We report bulk modulus, formation energy, minimum optical phonon frequency and mean nearest-neighbour distance of 14 crystals that contain arsenic, all computed with PBEsol using the unnamed plane-wave code.

```
crystal       structure  bulk modulus (GPa)  formation energy (eV/atom)  min. optical phonon at Γ (cm⁻¹)  mean nearest-neighbour distance (Å)
Ca3Ag3SbAs2       P-62m               67.24                     −0.7895                               64                               2.8414
InAs          NiAs type               69.58                     −0.0159                               75                               2.8409
In5Sb4As            R3m               44.79                     −0.0847                               25                               2.7635
Sr2NiCuAs2        P-6m2               70.55                     −0.8010                               77                               2.6477
In5SbAs2P2         Imm2               56.39                     −0.1515                               35                               2.6190
In6SbAs3P2         P3m1               55.56                     −0.1460                               25                               2.6104
TaWMoAs3           P3m1              200.94                     −0.2622                              112                               2.5492
Ga2InSbAs2         P3m1               55.13                     −0.1390                               32                               2.5421
GaIn2As3           P3m1               58.63                     −0.2090                               38                               2.5416
Ga4In2Sb3As3       P3m1               54.58                     −0.1657                               27                               2.5389
Mo6As5P           P-62m              207.47                     −0.3649                              133                               2.4917
AlGa3InAs5          R3m               65.76                     −0.2954                               38                               2.4657
Al5As2P3          I-4m2               80.86                     −0.5159                               79                               2.3981
KAsO2              R-3m               95.57                     −1.0978                             −221                               2.3270
```

InAs has the highest formation energy (−0.0159 eV/atom), KAsO2 the lowest (−1.0978 eV/atom). Where the formation energy is higher, the bulk modulus is usually lower. Counter to this, the bulk modulus of InAs (69.58 GPa) is higher than that of Ga4In2Sb3As3 (54.58 GPa), although InAs has the higher formation energy (−0.0159 eV/atom against −0.1657 eV/atom). Averaged over the 8 crystals that contain indium, the formation energy is −0.1509 eV/atom. The remaining crystals average −0.6386 eV/atom. Phonon frequencies listed as negative are imaginary, so the structure in this form is not dynamically stable.